Calculated formation energy and density of states near the Fermi level of crystals of three elements

Using the unnamed code, the formation energy and density of states near the Fermi level were calculated at the r2SCAN+D3(BJ) level for 13 crystals of three elements, and the values are summarised in the following table. The column for mean atomic mass requires no calculation, since it is fixed by the formula of each crystal.

| crystal | structure | formation energy (eV/atom) | mean atomic mass (u) | DOS within 0.2 eV of the Fermi level (states/eV per atom) |
|---|---|---|---|---|
| CaGaC | P4/nmm | 0.2378 | 40.60 | 0.75 |
| Al4BiSb3 | I4mm | -0.0051 | 85.27 | 0.14 |
| K3Au3Bi2 | P-6m2 | -0.0726 | 140.77 | 0.29 |
| Cu2PS4 | I-42m | -0.3817 | 40.90 | 0.89 |
| Ti4Al5Ag | P4/mmm | -0.3872 | 43.42 | 0.64 |
| Ti3VSi4 | Pmmm | -0.5250 | 38.36 | 0.58 |
| ZrSnTe4 | P-3m1 | -0.5982 | 120.06 | 0.25 |
| TaMoSe4 | P-6m2 | -0.8256 | 98.80 | 0.39 |
| NbReS4 | P-6m2 | -0.8789 | 67.89 | 0.67 |
| TaMoS4 | P-6m2 | -1.1565 | 67.52 | 0.39 |
| HfNb3N4 | I4/mmm | -1.3715 | 64.15 | 0.45 |
| YZrCl2 | R3m | -1.6233 | 62.76 | 0.78 |
| RbWO3 | cubic perovskite | -2.2660 | 63.46 | 0.21 |

The highest formation energy in the table is that of CaGaC (0.2378 eV/atom), and the lowest is that of RbWO3 (-2.2660 eV/atom). Within this set, the density of states near the Fermi level does not vary with the formation energy in any systematic way.